### Work function, surface energy and mean nearest-neighbour distance across a set of films that contain nitrogen

For this exercise we calculated the work function, surface energy and mean nearest-neighbour distance of 13 films that contain nitrogen with PBE, using Quantum ESPRESSO 7.5, and collected the results in the table.

```
crystal         crystal structure    film  work function (eV)  surface energy (J/m²)  mean nearest-neighbour distance (Å)
YIn2N3(10-10)               P-3m1   8.9 Å                 4.8                   2.15                                2.228
B2PN(11-20)                   R3m  10.2 Å                 4.8                   0.37                                1.644
Al2InN3(10-10)              P-3m1   7.9 Å                 4.6                   2.68                                1.942
TaVN2(100)                   Imm2   5.8 Å                 4.2                   3.00                                2.028
HfNbN2(11-20)               P-6m2   9.1 Å                 4.0                   2.30                                2.147
ZrRuN2(11-20)                R-3m   8.3 Å                 4.0                   2.75                                2.134
HfMoN2(11-20)               P-6m2   5.9 Å                 3.9                   2.10                                2.093
WN2(11-20)               P6_3/mmc   7.3 Å                 3.9                   3.30                                1.589
Ti4CN(100)                   C2/m   8.9 Å                 3.8                   2.00                                2.077
ScN(001)                rock salt  20.3 Å                 3.6                   1.17                                2.226
TaNb2CN2(001)                Immm   9.5 Å                 3.4                   1.65                                2.131
YSc5N6(100)                  C2/m  14.6 Å                 3.3                   2.71                                2.174
Ti2CN(10-10)                P-3m1   7.8 Å                 3.0                   2.39                                2.084
```

The surface energy does not follow the mean nearest-neighbour distance in any recognisable way in this set. The mean nearest-neighbour distance is largest for YIn2N3(10-10), at 2.228 Å, and smallest for WN2(11-20), at 1.589 Å.